This table holds calculated outward shift of the neighbours, maximum shift of a host atom and defect formation energy for 10 point defects in crystals that contain niobium. The method is SevenNet-l3i5, and the program is SevenNet 0.13.0.

```
crystal     crystal structure                                                    defect  mean outward shift of neighbours (Å)  max. shift of a host atom (Å)  defect formation energy (eV)
TaNbO5                 P2_1/m                              Ta vacancy, cell of 27 atoms                                  0.17                           0.79                        17.329
Nb4VS8               P6_3/mmc                Nb vacancy (site 2 of 2), cell of 25 atoms                                 -0.03                           0.13                         4.947
TiNbSi4                  Amm2         Ti-on-Si antisite (site 3 of 4), cell of 30 atoms                                  0.05                           0.13                         0.256
BaSrNb2O6              P4/mmm                 O vacancy (site 3 of 3), cell of 29 atoms                                 -0.01                           0.10                         6.008
Ti2NbN3                I4/mmm                              Nb vacancy, cell of 29 atoms                                  0.03                           0.13                         0.958
Hf2TiNbN4                Pmmm                       Nb-on-Ti antisite, cell of 32 atoms                                  0.07                           0.08                         1.580
NbAlPb2O6              P4/mmm       O vacancy (next to 1 Al and 1 Nb), cell of 29 atoms                                  0.14                           0.21                         4.412
HfNbS4                      –                Nb-on-Hf antisite, sheet, cell of 36 atoms                                 -0.03                           0.15                         1.686
Li16Nb2N8O                R-3  Li vacancy (next to 6 Li, 3 N and 1 O), cell of 26 atoms                                 -0.07                           0.23                         1.769
Hf3NbO8                  Pmm2                 O vacancy (site 4 of 6), cell of 23 atoms                                 -0.24                           0.24                         4.541
```

The largest outward shift of the neighbours belongs to the Ta vacancy in TaNbO5 (0.17 Å), the smallest to the O vacancy in Hf3NbO8 (-0.24 Å). Outward shift of the neighbours and maximum shift of a host atom are not clearly related in these data. The 3 entries that contain hafnium average -0.07 Å in outward shift of the neighbours, against 0.04 Å for all other entries.

The energies given are for neutral defects and for atoms exchanged with the pure elements.